## Crystals of space group I-42d: calculated band gaps

The band gaps reported here for 9 crystals of space group I-42d are calculated values. I obtained them with PBEsol, as implemented in Quantum ESPRESSO, and list them in the table. I took the crystal structures from earlier relaxations performed with PBE. The mean atomic mass column requires no calculation, as it is determined by the formula of each crystal.

| crystal | mean atomic mass (u) | band gap (eV) |
|---|---|---|
| AlCuSe2 | 62 | 0.743 |
| SiO2 | 20 | 5.719 |
| CuSnP2 | 61 | 0.000 |
| LiAgF2 | 38 | 1.211 |
| GeSiC2 | 31 | 1.435 |
| InCuSe2 | 84 | 0.000 |
| GaCuSe2 | 73 | 0.000 |
| BeSiN2 | 16 | 3.418 |
| GeSn2N4 | 52 | 0.303 |

The mean band gap is 3.524 eV among the 3 crystals that contain silicon and 0.376 eV among those that do not. I observe a general tendency for the mean atomic mass to be lower in crystals whose band gap is larger, with some exceptions. The trend breaks down for AlCuSe2 relative to CuSnP2. Its band gap is larger, at 0.743 eV against 0.000 eV, but its mean atomic mass is higher, at 62 u against 61 u.